**Crystals that contain zinc, calculated transverse speed of sound and elastic constant C13**

The transverse speed of sound and elastic constant C13 of 16 crystals that contain zinc were calculated with PBEsol in VASP and are listed below. No calculation is needed for the mean atomic mass, which follows from the formula.

```
crystal	transverse speed of sound (km/s)	mean atomic mass (u)	C13 (GPa)
Zn3CdO4 (R-3m)	2.86	47	127
Zn3CdO4 (I-42m)	2.29	47	123
KZnAs (P6_3/mmc)	2.55	60	9
ZnCd2S3 (I-4m2)	2.13	64	59
MgZn2HgS4 (P3m1)	2.17	60	46
MgZn4S5 (I-4)	2.82	45	63
Zn5Te4Se (R3m)	2.08	92	31
MgZnTe2 (P-4m2)	1.85	86	36
ZnTe (P6_422)	2.13	96	41
Zn2AlAgS4 (I-42m)	2.61	49	66
Mg3ZnSe4 (R-3m)	2.93	57	40
ZnS (R3m)	2.84	49	46
ZnGeN2 (P3m1)	3.66	42	82
Zn2CdSe2S (I-4m2)	2.14	72	55
ZnPbP2 (P-4m2)	2.36	84	50
HgZnTe2 (P6_3mc)	1.57	130	29
```

Elastic constant C13: maximum 127 GPa (Zn3CdO4 (R-3m)), minimum 9 GPa (KZnAs). In most cases, the crystal with the higher elastic constant C13 has the lower mean atomic mass. Counterexample: ZnTe and KZnAs. Elastic constant C13: 41 GPa and 9 GPa. Mean atomic mass: 96 u and 60 u. So ZnTe has the higher elastic constant C13 and yet the higher mean atomic mass. The tendency fails for Zn2CdSe2S and Mg3ZnSe4 too: with 55 GPa against 40 GPa, Zn2CdSe2S has the higher elastic constant C13, but with 72 u against 57 u, its mean atomic mass is higher than that of Mg3ZnSe4. Mean elastic constant C13: 91 GPa for the 4 crystals that contain cadmium, 45 GPa for the rest.